# Density, minimum direct gap and lattice parameter a for crystals of space group Immm that contain sulfur: calculated values

Here we have 7 crystals of space group Immm that contain sulfur. Their density, minimum direct gap and lattice parameter a were computed with PBE, using CP2K. The formula alone gives the mean atomic mass, so that column does not depend on the calculations.

| crystal | mean atomic mass (u) | density (g/cm³) | minimum direct gap (eV) | a (Å) |
|---|---|---|---|---|
| Mg3SeS2 | 36.00 | 3.106 | 2.02 | 3.785 |
| Mg3Zn2S5 | 36.40 | 3.433 | 1.29 | 3.682 |
| Hf2SN2 | 83.41 | 8.362 | 2.19 | 3.509 |
| Rb2PtS2 | 86.03 | 5.176 | 1.71 | 3.699 |
| Pb3SeS2 | 127.45 | 7.544 | 0.45 | 4.294 |
| Pb3Se2S | 135.27 | 7.745 | 0.44 | 4.342 |
| Pb7Se5S2 | 136.38 | 7.774 | 0.44 | 4.350 |

If you compare crystals two at a time, the one with the larger minimum direct gap mostly has the smaller lattice parameter a. The tendency does not hold for Mg3SeS2 compared with Mg3Zn2S5. Although the minimum direct gap of Mg3SeS2 is larger, at 2.02 eV against 1.29 eV, its lattice parameter a of 3.785 Å is larger than the 3.682 Å of Mg3Zn2S5. If we split the table, the 3 crystals that contain lead average 0.44 eV in minimum direct gap, the remaining ones 1.80 eV.

Keep in mind that volumes from PBE tend to be slightly larger than measured ones, which makes the densities slightly too low.